For this comparison I took 7 crystals of three elements and calculated their Fermi velocity, formation energy and density of states near the Fermi level with r2SCAN+D3(BJ), using GPAW. I include the mean atomic mass for reference. It depends only on the formula.

| crystal | mean Fermi velocity (×10⁵ m/s) | formation energy (eV/atom) | DOS within 0.2 eV of the Fermi level (states/eV per atom) | mean atomic mass (u) |
|---|---|---|---|---|
| Li2CuAs (Heusler) | 5.575 | -0.382 | 0.3 | 38 |
| ReSeS (R3m) | 2.593 | -0.289 | 0.9 | 99 |
| Cu2TeS (P4mm) | 4.439 | -0.140 | 0.6 | 72 |
| ReTeS (R3m) | 3.153 | -0.115 | 0.7 | 115 |
| In2BiAs (P4mm) | 5.369 | -0.027 | 0.2 | 128 |
| AgSe2N (Imm2) | 5.229 | 0.573 | 0.4 | 70 |
| B2SbN (Cmm2) | 6.241 | 0.609 | 0.2 | 39 |

As a rule of thumb, the density of states near the Fermi level and the Fermi velocity pull in opposite directions here: where the density of states near the Fermi level is higher, the Fermi velocity tends to be lower. Li2CuAs and In2BiAs break the pattern. With 0.3 states/eV per atom, Li2CuAs has the higher density of states near the Fermi level (against 0.2 states/eV per atom for In2BiAs), while its Fermi velocity of 5.575 ×10⁵ m/s is higher than the 5.369 ×10⁵ m/s of In2BiAs. The 3 crystals that contain sulfur average 3.395 ×10⁵ m/s in Fermi velocity. The remaining ones average 5.604 ×10⁵ m/s.